For 10 crystals that contain magnesium, we calculated the density, bulk modulus, Young's modulus and band gap with PBEsol, using the unnamed plane-wave code. The results are collected in the table below.

| crystal | density (g/cm³) | bulk modulus (GPa) | Young's modulus (GPa) | band gap (eV) |
|---|---|---|---|---|
| MgTe (R3m) | 3.78 | 36 | 30.7 | 2.37 |
| MgZn2C3N6 (C2/m) | 3.59 | 115 | 82.5 | 2.34 |
| MgZrN2 (P3m1) | 4.75 | 174 | 174.7 | 2.20 |
| Mg2Zn3SeS4 (R3m) | 3.55 | 66 | 65.6 | 1.66 |
| MgCdSe2 (P3m1) | 4.51 | 49 | 39.7 | 1.30 |
| LiMg4B3N6 (Im-3m) | 2.53 | 108 | 138.0 | 1.27 |
| MgZn2Cd3Te6 (P31m) | 5.46 | 42 | 41.5 | 1.06 |
| MgBiSbO6 (P4_2nm) | 6.90 | 151 | 193.5 | 0.18 |
| MgAl3B8 (Pmmm) | 3.09 | 186 | 267.1 | 0.00 |
| Mg2TiGeSe6 (R3) | 4.81 | 63 | 52.2 | 0.00 |

- At the top of the range in bulk modulus sits MgAl3B8 with 186 GPa, and at the bottom MgTe with 36 GPa.
- As a rule, the Young's modulus tends to be higher where the bulk modulus is higher.
- Against the tendency, the Young's modulus of MgZn2C3N6 is lower than that of LiMg4B3N6 (82.5 GPa against 138.0 GPa), even though MgZn2C3N6 has the higher bulk modulus (115 GPa against 108 GPa).
- The mean bulk modulus is 59 GPa among the 3 crystals that contain selenium and 116 GPa among all others.